## Electron affinity and minimum direct gap computed for sheets that contain arsenic

We calculated the electron affinity and minimum direct gap of 9 sheets that contain arsenic with r2SCAN, using VASP 6.6.1, and the results are collected in the following table.

```
crystal      electron affinity (eV)  minimum direct gap (eV)
BiAs5Te7Se2                     4.5                     0.75
Sb2AsPSe8                       4.7                     0.76
B2AsN                           3.9                     1.55
AlBAs2                          3.5                     1.87
PbAsSe                          5.0                     0.98
SnAsSe                          4.0                     2.06
GeAsSe                          3.7                     2.25
Sb2AsPS8                        4.6                     1.45
BAs                             4.1                     0.98
```

The minimum direct gap tends to be smaller where the electron affinity is larger, although the trend is not strict. Not all crystals follow this pattern. The electron affinity is larger for PbAsSe (5.0 eV) than for BiAs5Te7Se2 (4.5 eV), whereas the minimum direct gap of PbAsSe (0.98 eV) is larger than that of BiAs5Te7Se2 (0.75 eV). The mean electron affinity is 3.8 eV for the 3 crystals that contain boron and 4.4 eV for the rest of the set. Of all entries, PbAsSe shows the largest electron affinity, 5.0 eV, and AlBAs2 the smallest, 3.5 eV.